### Band gaps of crystals of space group I-42d

The band gaps shown here were calculated for 10 crystals of space group I-42d with Quantum ESPRESSO at the LDA level. All structures were taken from an earlier relaxation with r2SCAN. Mean atomic masses are taken from the formulas, not from the calculations.

```
crystal  band gap (eV)  mean atomic mass (u)
InAgS2             0.2                    72
NaInS2             1.8                    50
MgHgTe2            0.6                   120
MgHgSe2            0.6                    96
ZnGeP2             1.1                    50
SiPbP2             0.0                    74
InCuTe2            0.0                   108
BeSiN2             3.5                    16
MgHgS2             1.1                    72
InCuSe2            0.0                    84
```

For most crystals, the larger the band gap, the lower the mean atomic mass. The trend does not always hold. MgHgTe2 has a larger band gap than SiPbP2 (0.6 eV against 0.0 eV), yet its mean atomic mass is higher: 120 u compared with 74 u.